### Computed surface energy and mean nearest-neighbour distance of films that contain aluminium

For 6 films that contain aluminium, the surface energy and mean nearest-neighbour distance were calculated with PET-OMat-S using UPET 0.3.1, and the results are collected in the table.

```json
[
  {"crystal": "Al6Ni(11-20)", "crystal structure": "R-3m", "film": "7.1 Å", "surface energy (J/m²)": 1.07, "mean nearest-neighbour distance (Å)": 2.61},
  {"crystal": "AlNi(001)", "crystal structure": "Pmmn", "film": "5.1 Å", "surface energy (J/m²)": 1.15, "mean nearest-neighbour distance (Å)": 2.41},
  {"crystal": "YAlGe(010)", "crystal structure": "Cmcm", "film": "10.3 Å", "surface energy (J/m²)": 1.16, "mean nearest-neighbour distance (Å)": 2.84},
  {"crystal": "Zr2ZnAl2Ni(010)", "crystal structure": "C2/m", "film": "3.8 Å", "surface energy (J/m²)": 1.63, "mean nearest-neighbour distance (Å)": 2.57},
  {"crystal": "AlGaInN3(010)", "crystal structure": "Cm", "film": "8.1 Å", "surface energy (J/m²)": 1.65, "mean nearest-neighbour distance (Å)": 1.92},
  {"crystal": "TiAl2CoPt2(010)", "crystal structure": "Amm2", "film": "3.9 Å", "surface energy (J/m²)": 1.68, "mean nearest-neighbour distance (Å)": 2.35}
]
```

Across the table, the mean nearest-neighbour distance was generally smaller for crystals whose surface energy was higher. Comparing YAlGe(010) with Al6Ni(11-20) went against the tendency: the surface energy of YAlGe(010) was higher (1.16 J/m² against 1.07 J/m²), yet its mean nearest-neighbour distance was larger (2.84 Å against 2.61 Å). The largest mean nearest-neighbour distance in the table was found for YAlGe(010) (2.84 Å), the smallest mean nearest-neighbour distance for AlGaInN3(010) (1.92 Å).